### Band gap and mean nearest-neighbour distance for a set of crystals that contain oxygen

We calculated the band gap and mean nearest-neighbour distance of 16 crystals that contain oxygen with PBEsol. The calculations used CP2K. The table gives the results.

| crystal | band gap (eV) | mean nearest-neighbour distance (Å) |
|---|---|---|
| ZrSiO4 (F222) | 4.882 | 1.7359 |
| LaNbSi2O8 (I-4m2) | 2.291 | 1.7511 |
| VAlO4 (I-4m2) | 0.473 | 1.8674 |
| Ta2O5 (Cm) | 3.174 | 1.9265 |
| CsLiCrO4 (F-43m) | 2.779 | 1.9309 |
| HfTiO4 (C2/m) | 2.683 | 1.9462 |
| HfTiO4 (Cmmm) | 2.063 | 1.9839 |
| ZrO2 (Pnma) | 4.215 | 1.9988 |
| HfNb3O8 (C222) | 0.000 | 2.0209 |
| Sr2ZnMoO6 (I4/m) | 2.145 | 2.0720 |
| Ba2TiRuO6 (P4/mmm) | 0.000 | 2.1532 |
| KSrTaNbO6 (F-43m) | 0.000 | 2.1592 |
| BaPdO3 (P6_3/mmc) | 1.307 | 2.1895 |
| CdO (wurtzite) | 0.000 | 2.2014 |
| Cd5Se4O (I4/mmm) | 0.000 | 2.5653 |
| Ca3GaO (Pm-3m) | 0.000 | 2.5818 |

In most cases, a larger mean nearest-neighbour distance goes with a smaller band gap. Compare ZrO2 with VAlO4. The mean nearest-neighbour distance of ZrO2 is larger, at 1.9988 Å against 1.8674 Å. But its band gap is larger, at 4.215 eV against 0.473 eV.

BaPdO3 and HfNb3O8 also break the trend. BaPdO3 has the larger mean nearest-neighbour distance (2.1895 Å vs. 2.0209 Å), yet its band gap is larger than that of HfNb3O8 (1.307 eV vs. 0.000 eV). Compare ZrO2 and HfNb3O8. Their mean nearest-neighbour distances, 1.9988 Å and 2.0209 Å, are almost equal. Their band gaps, 4.215 eV and 0.000 eV, are clearly different. PBEsol usually underestimates band gaps compared with measurement.